The table below lists the calculated density, Young's modulus, volume per atom and minimum optical phonon frequency of 11 crystals that contain nitrogen, obtained with PBEsol in the unnamed plane-wave code.

| crystal | structure | density (g/cm³) | Young's modulus (GPa) | volume per atom (Å³) | min. optical phonon at Γ (cm⁻¹) |
|---|---|---|---|---|---|
| ZrHfMo2N4 | P2/m | 9.97 | 499 | 10.8 | 135 |
| Nb3CN2 | I4/mmm | 8.25 | 439 | 10.7 | 126 |
| Zr2NbCN2 | P3m1 | 7.53 | 436 | 11.6 | 143 |
| VCrCN | P4/mmm | 6.38 | 422 | 8.4 | 118 |
| Zr3HfN4 | P-6m2 | 9.02 | 410 | 11.7 | 107 |
| Zr5HfN6 | C2/m | 8.48 | 406 | 11.7 | 125 |
| ZrHfNb2N4 | I-4m2 | 9.62 | 374 | 11.0 | 115 |
| Sc5InN6 | C2/m | 5.15 | 354 | 11.4 | 127 |
| Y3Sc4AlN8 | Pmmm | 5.03 | 331 | 12.1 | -193 |
| YScN2 | C2/m | 5.26 | 330 | 12.8 | 97 |
| Nb2AlN | R-3m | 6.75 | 92 | 13.9 | 103 |

Of all entries, Zr2NbCN2 shows the highest minimum optical phonon frequency (143 cm⁻¹), while Y3Sc4AlN8 shows the lowest (-193 cm⁻¹). Young's modulus and minimum optical phonon frequency tend to move together here, a higher Young's modulus mostly coming with a higher minimum optical phonon frequency. Compare VCrCN with Sc5InN6. With 422 GPa against 354 GPa, VCrCN has the higher Young's modulus, and still its minimum optical phonon frequency is lower: 118 cm⁻¹ against 127 cm⁻¹. Similar Young's modulus does not guarantee similar minimum optical phonon frequency, as Y3Sc4AlN8 (331 GPa, -193 cm⁻¹) and YScN2 (330 GPa, 97 cm⁻¹) show. Any negative value in this table marks an imaginary phonon frequency. From it we conclude that the structure, as given, is not stable.